For 13 crystals that contain tin, the mean nearest-neighbour distance and effective electron mass were calculated with r2SCAN using VASP. The results are given in the table.

\begin{tabular}{lrr}
\hline
crystal & mean nearest-neighbour distance (Å) & electron mass (mₑ) \\
\hline
ThNiSn (half-Heusler) & 2.8412 & 0.32 \\
SnSeS (Cc) & 2.4571 & 0.32 \\
Ba2ZrSnO6 (Fm-3m) & 2.2505 & 0.45 \\
SrCaSn2O6 (P4/mmm) & 2.1846 & 0.24 \\
BaScNbSnO6 (R3m) & 2.1142 & 1.00 \\
Y4HfTi2SnO14 (C2/m) & 2.0489 & 1.73 \\
HfSn3O8 (P2) & 2.0347 & 0.30 \\
SrMoSnO6 (P312) & 2.0114 & 0.85 \\
SnO2 (Fddd) & 1.9244 & 0.38 \\
Si5SnC6 (R3) & 1.9043 & 0.38 \\
Si3Sn3N8 (R3) & 1.8017 & 0.25 \\
GeSnO4 (F-43m) & 1.7638 & 0.32 \\
ZrSi2SnSO7 (Cm) & 1.7365 & 0.58 \\
\hline
\end{tabular}

The largest mean nearest-neighbour distance in the table is found for ThNiSn, with 2.8412 Å. The smallest mean nearest-neighbour distance is that of ZrSi2SnSO7, with 1.7365 Å. In this set of crystals, the effective electron mass does not follow the mean nearest-neighbour distance in any clear way. Y4HfTi2SnO14 and SrMoSnO6 have nearly the same mean nearest-neighbour distance (2.0489 Å and 2.0114 Å) but clearly different values of effective electron mass (1.73 mₑ and 0.85 mₑ). It cannot be concluded from these calculations that all of the crystals can be made. Some have not been realized outside computation.